The table below lists the density of states near the Fermi level and Fermi velocity of 10 crystals that contain copper, which I calculated with revTPSS in VASP 6.6.1. Before these calculations, all structures had been relaxed with PBEsol. Mean atomic masses are taken from the formulas, not from the calculations.

```
crystal            mean atomic mass (u)  DOS within 0.2 eV of the Fermi level (states/eV per atom)  mean Fermi velocity (×10⁵ m/s)
Al2Cu (CdI2 type)                    39                                                       0.24                            10.0
LuInCu2 (Heusler)                   104                                                       0.32                             7.2
ScCu2 (I4/mmm)                       57                                                       0.38                             5.1
Ti2CuAg (P4mm)                       67                                                       0.58                             3.7
Cu2IN (C2)                           67                                                       0.67                             3.4
AlCoCu2 (P3m1)                       53                                                       0.68                             3.7
ScCu2Pd (P4/mmm)                     70                                                       0.82                             3.2
Nb2CuAg (P4mm)                       89                                                       0.85                             3.6
Hf2NiCu (Amm2)                      120                                                       0.98                             2.2
TiCu2Pd (P4/mmm)                     70                                                       1.24                             2.1
```

Crystals with a higher Fermi velocity tend to have a lower density of states near the Fermi level, though not in every case. An example against the trend: AlCoCu2 has a higher Fermi velocity than Cu2IN, 3.7 ×10⁵ m/s compared with 3.4 ×10⁵ m/s, and still a higher density of states near the Fermi level, 0.68 states/eV per atom compared with 0.67 states/eV per atom. I find the highest Fermi velocity for Al2Cu, 10.0 ×10⁵ m/s, and the lowest Fermi velocity for TiCu2Pd, 2.1 ×10⁵ m/s.